The table lists the change in volume per atom and distance to the site's neighbours of 12 platinum-doped crystals, calculated with PET-OMat-S in UPET 0.3.1.

| crystal | crystal structure | defect | change in volume (%) | mean distance to neighbours (Å) |
|---|---|---|---|---|
| InPd5As | P4/mmm | Pt-doped, cell of 28 atoms | 0.1 | 2.874 |
| In7Pd3 | Im-3m | Pt-doped, cell of 40 atoms | -0.1 | 2.841 |
| CaIr2 | cubic Laves | Pt-doped, cell of 24 atoms | 0.3 | 2.723 |
| PdTe2 | CdI2 type | Pt-doped, cell of 27 atoms | 0.3 | 2.712 |
| Co4Si3Ge | R3 | Pt-doped, cell of 32 atoms | 2.1 | 2.645 |
| Ti5Ni4P4 | I4/m | Pt-doped, cell of 26 atoms | 2.0 | 2.644 |
| RuSi | P4/mmm | Pt-doped, −0.8% biaxial strain in the (001) plane, cell of 32 atoms | 1.1 | 2.588 |
| FeCo4Ni4 | I4/mmm | Pt-doped, cell of 27 atoms | 2.1 | 2.544 |
| CoNi3Si4 | R3 | Pt-doped, cell of 32 atoms | 2.4 | 2.523 |
| CuSbS2 | Pnma | Pt-doped, cell of 32 atoms | 2.0 | 2.499 |
| YFe2Si2 | I4/mmm | Pt-doped, cell of 25 atoms | 1.4 | 2.393 |
| SiO2 | P4_2/mnm | Pt-doped, cell of 48 atoms | 2.4 | 1.961 |

The largest distance to the site's neighbours in the table belongs to Pt-doped InPd5As, at 2.874 Å, and the smallest to Pt-doped SiO2, at 1.961 Å. In most pairs, the crystal with the larger distance to the site's neighbours has the smaller change in volume per atom. Compare Pt-doped Co4Si3Ge with Pt-doped YFe2Si2: the distance to the site's neighbours is 2.645 Å against 2.393 Å, while the change in volume per atom is 2.1 % against 1.4 %, so Pt-doped Co4Si3Ge has the larger change in volume per atom despite the larger distance to the site's neighbours. Split by whether they contain palladium, the crystals differ in mean distance to the site's neighbours: 2.809 Å for those 3, 2.502 Å for the others.